**Mean nearest-neighbour distance and basal-plane product of resistivity and mean free path: results for crystals of two elements**

This table covers 11 crystals of two elements. Listed are mean nearest-neighbour distance and basal-plane product of resistivity and mean free path, calculated at the PBE+rVV10L level with VASP.

```json
[
  {"crystal": "TiAl", "structure": "P4/mmm", "mean nearest-neighbour distance (Å)": 2.8183, "basal-plane product of resistivity and mean free path (×10⁻¹⁶ Ω m²)": 8.34},
  {"crystal": "TaAl3", "structure": "I4/mmm", "mean nearest-neighbour distance (Å)": 2.7239, "basal-plane product of resistivity and mean free path (×10⁻¹⁶ Ω m²)": 55.69},
  {"crystal": "NbAl3", "structure": "I4/mmm", "mean nearest-neighbour distance (Å)": 2.7181, "basal-plane product of resistivity and mean free path (×10⁻¹⁶ Ω m²)": 80.94},
  {"crystal": "AlCu", "structure": "P4/mmm", "mean nearest-neighbour distance (Å)": 2.6176, "basal-plane product of resistivity and mean free path (×10⁻¹⁶ Ω m²)": 9.01},
  {"crystal": "NbP", "structure": "WC type", "mean nearest-neighbour distance (Å)": 2.5402, "basal-plane product of resistivity and mean free path (×10⁻¹⁶ Ω m²)": 53.26},
  {"crystal": "AlNi", "structure": "CsCl type", "mean nearest-neighbour distance (Å)": 2.4990, "basal-plane product of resistivity and mean free path (×10⁻¹⁶ Ω m²)": 7.39},
  {"crystal": "NbC", "structure": "WC type", "mean nearest-neighbour distance (Å)": 2.2711, "basal-plane product of resistivity and mean free path (×10⁻¹⁶ Ω m²)": 6.60},
  {"crystal": "NbN", "structure": "WC type", "mean nearest-neighbour distance (Å)": 2.2303, "basal-plane product of resistivity and mean free path (×10⁻¹⁶ Ω m²)": 57.13},
  {"crystal": "NbB2", "structure": "P6/mmm", "mean nearest-neighbour distance (Å)": 2.0090, "basal-plane product of resistivity and mean free path (×10⁻¹⁶ Ω m²)": 6.10},
  {"crystal": "TaB2", "structure": "P6/mmm", "mean nearest-neighbour distance (Å)": 2.0057, "basal-plane product of resistivity and mean free path (×10⁻¹⁶ Ω m²)": 5.88},
  {"crystal": "MoB2", "structure": "P6/mmm", "mean nearest-neighbour distance (Å)": 1.9681, "basal-plane product of resistivity and mean free path (×10⁻¹⁶ Ω m²)": 5.55}
]
```

The largest basal-plane product of resistivity and mean free path in the table belongs to NbAl3 at 80.94 ×10⁻¹⁶ Ω m², the smallest to MoB2 at 5.55 ×10⁻¹⁶ Ω m². In most pairs of crystals, the one with the larger basal-plane product of resistivity and mean free path also has the larger mean nearest-neighbour distance. Compare NbN and TiAl: NbN has the larger basal-plane product of resistivity and mean free path (57.13 ×10⁻¹⁶ Ω m², 8.34 ×10⁻¹⁶ Ω m²), yet its mean nearest-neighbour distance of 2.2303 Å is smaller than that of TiAl, 2.8183 Å. Averaged over the 3 crystals that contain boron, basal-plane product of resistivity and mean free path is 5.84 ×10⁻¹⁶ Ω m². Over the other crystals it is 34.80 ×10⁻¹⁶ Ω m².